This table gives calculated density, formation energy and mean nearest-neighbour distance for 14 crystals that contain palladium. The calculations used LDA and were run in SIESTA 5.4.2. The mean atomic mass is not a calculated result but follows directly from the chemical formula.

| crystal | density (g/cm³) | formation energy (eV/atom) | mean atomic mass (u) | mean nearest-neighbour distance (Å) |
|---|---|---|---|---|
| VPdPt (Pmmn) | 14.224 | −0.464 | 117.5 | 2.634 |
| AgPd3 (Cu3Au type) | 12.197 | −0.008 | 106.8 | 2.740 |
| Pd2Mo (Immm) | 12.013 | −0.161 | 102.9 | 2.687 |
| PdPtIr2Si4 (Pm) | 11.636 | −0.729 | 99.8 | 2.395 |
| Pd2Pt2Si3Ge (Pm) | 10.593 | −0.627 | 95.0 | 2.436 |
| PdPtS2 (C2/m) | 9.201 | −0.408 | 91.4 | 2.291 |
| SrPdAs (P6_3/mmc) | 6.611 | −1.026 | 89.7 | 2.723 |
| BaPd2SeC (P4mm) | 7.989 | −0.246 | 88.2 | 2.451 |
| Pd3PtSi3Ge (Pm) | 9.441 | −0.585 | 83.9 | 2.428 |
| Ta2PdSeS5 (Cm) | 7.066 | −1.037 | 78.6 | 2.397 |
| CoNi2PdGe4 (Pm) | 8.844 | −0.347 | 71.7 | 2.344 |
| Co2PdPtSi4 (Pm) | 8.648 | −0.682 | 66.5 | 2.280 |
| CaPdO2 (P4/mmm) | 6.141 | −2.044 | 44.6 | 2.111 |
| Co3PdSi8 (Pmmm) | 5.404 | −0.524 | 42.3 | 2.300 |

- There is a general tendency for the density to be higher when the mean atomic mass is higher.
- The tendency does not hold for SrPdAs and CoNi2PdGe4: SrPdAs has the higher mean atomic mass of the two, 89.7 u against 71.7 u, but its density, 6.611 g/cm³, is lower than that of CoNi2PdGe4, 8.844 g/cm³.
- Although its atoms are heavier, SrPdAs is the less dense of the two, because they take up more room: 22.5 Å³ per atom against 13.5 Å³ for CoNi2PdGe4.
- Taken as a group, the 6 crystals that contain platinum average 10.624 g/cm³ in density. The others average 8.283 g/cm³.
- Among these crystals, VPdPt shows the highest density (14.224 g/cm³), while Co3PdSi8 shows the lowest (5.404 g/cm³).